Below are HSE06@PBE values of band gap and electron affinity for 11 films with (110) faces, all calculated with GPAW. The geometries come from a prior relaxation with LDA.

| crystal | crystal structure | film | band gap (eV) | electron affinity (eV) |
|---|---|---|---|---|
| CsKO(110) | half-Heusler | 4.7 Å | 2.3 | 1.106 |
| Na2S(110) | antifluorite | 15.8 Å | 3.3 | 2.018 |
| SiO2(110) | P4_12_12 | 10.5 Å | 4.4 | 2.865 |
| SrO(110) | rock salt | 5.4 Å | 2.5 | 1.552 |
| CdF2(110) | fluorite | 5.6 Å | 5.0 | 3.696 |
| ZnTe(110) | zinc blende | 8.5 Å | 2.7 | 2.868 |
| SrF2(110) | fluorite | 12.0 Å | 7.5 | 0.743 |
| NbBO4(110) | I4_1/amd | 8.7 Å | 4.9 | 4.221 |
| ZnSnP2(110) | I-42d | 7.9 Å | 1.3 | 4.276 |
| AlN(110) | zinc blende | 18.5 Å | 4.2 | 2.417 |
| GaSb(110) | zinc blende | 4.3 Å | 1.5 | 3.631 |

Compared across the table, electron affinity and band gap follow no evident pattern. ZnSnP2(110) sits at the bottom of the band gap range with 1.3 eV, and SrF2(110) at the top with 7.5 eV.